Below are the change in volume per atom and distance to the site's neighbours of 12 point defects in crystals that contain silicon. None of these numbers are measured. They come from GFN1-xTB calculations done in tblite.

\begin{tabular}{lrrrr}
\hline
crystal & crystal structure & defect & change in volume (\%) & mean distance to neighbours (Å) \\
\hline
SiC7 & P-43m & P-doped, cell of 32 atoms & 4.85 & 1.980 \\
CoSi2 & fluorite & Ag-doped, cell of 24 atoms & 4.08 & 2.575 \\
SiGeSn2 & P3m1 & 25\% Ga & 1.43 & 2.623 \\
Si3Ge2 & C2/m & Mg-doped, cell of 30 atoms & 1.27 & 2.594 \\
SiGe3 & P6\_3mc & Al-doped, −1.6\% biaxial strain in the (0001) plane, cell of 32 atoms & 0.64 & 2.452 \\
SiGe4 & R3m & Ga-doped, cell of 30 atoms & 0.46 & 2.546 \\
Si2GeSn & P3m1 & As-doped, cell of 32 atoms & -0.34 & 2.587 \\
SiGe & R3m & B-doped, cell of 32 atoms & -3.01 & 2.158 \\
Si2Sn & C2/m & 25\% As & -3.10 & 2.656 \\
Si2Ge3Sn & P3m1 & B-doped, cell of 24 atoms & -3.57 & 2.236 \\
Si4Sn & I-4m2 & 12.5\% Co & -5.81 & 2.306 \\
SiGe2Sn & Pm & C-doped, cell of 24 atoms & -6.28 & 2.154 \\
\hline
\end{tabular}

P-doped SiC7 has the largest change in volume per atom, at 4.85 %, while C-doped SiGe2Sn has the smallest, at −6.28 %. I could not see any consistent connection between the distances to the site's neighbours and the changes in volume per atom in this set. The 6 crystals that contain tin have a mean change in volume per atom of −2.94 %, while the rest average 1.38 %.